# Crystals that contain aluminium: maximum atomic spin moment and formation energy

The following table brings together 10 crystals that contain aluminium, with maximum atomic spin moment and formation energy for each, as calculated with PBE in the program VASP.

```
crystal      structure  max. spin moment of an atom (μB)  formation energy (eV/atom)
Cr3Al6Ga3Si   P6_3/mmc                               0.0                       -0.15
Mn3Al3IrSn       P-6m2                               2.0                       -0.08
HfAlFe            Amm2                               1.8                       -0.42
AlFe6AsN2        I-42m                               1.7                       -0.17
TiAl2Co3          Pmma                               0.4                       -0.58
La16Mn2Al11      P-62m                               3.5                       -0.27
CrAlCdS4          Imma                               2.9                       -0.83
TiAl4Co2Mo        Pmm2                               1.1                       -0.20
Al3Fe3Se4O4        R3m                               2.9                       -0.98
La2TiAl3O9        Cmmm                               1.0                       -2.95
```

The highest formation energy in the table belongs to Mn3Al3IrSn, at -0.08 eV/atom, while La2TiAl3O9 sits at the other end with -2.95 eV/atom. Knowing the formation energy of a crystal here says little about its maximum atomic spin moment, as the two do not follow each other in any clear way. Among the 3 entries that contain titanium, the mean formation energy is -1.24 eV/atom, while for the others it is -0.41 eV/atom.